The mean nearest-neighbour distance and work function in this table belong to 11 films with (001) faces and result from calculations with PBE in CP2K 2026.2.

```
crystal             crystal structure                     film  mean nearest-neighbour distance (Å)  work function (eV)
CaMgCuO3(001)                       –  12 Å, Mg at the surface                               2.0534                3.80
Ti2NbCN2(001)                    Immm                   13.7 Å                               2.1100                3.08
CoNi3Si4(001)                       –  11 Å, Co at the surface                               2.2694                4.45
CoNi2RuSi2Ge2(001)                  –   9 Å, Ru at the surface                               2.3544                4.58
PtGe(001)                        Pnma                    9.3 Å                               2.5186                4.69
ScSe(001)                           –   8 Å, Sc at the surface                               2.6263                3.09
TiW2(001)                        Fmmm                   20.0 Å                               2.7076                5.16
SnP(001)                    rock salt                   11.2 Å                               2.7089                4.52
CaSi(001)                        Cmcm                    9.7 Å                               2.7509                3.58
Ag(001)                             –  10 Å, Ag at the surface                               2.9049                4.30
CdSn2(001)                          –   8 Å, Sn at the surface                               3.1650                4.05
```

If you sort by work function, the mean nearest-neighbour distances come out with no clear pattern. Ti2NbCN2(001) (3.08 eV) and ScSe(001) (3.09 eV) hardly differ in work function. Their mean nearest-neighbour distance values, 2.1100 Å and 2.6263 Å, differ clearly.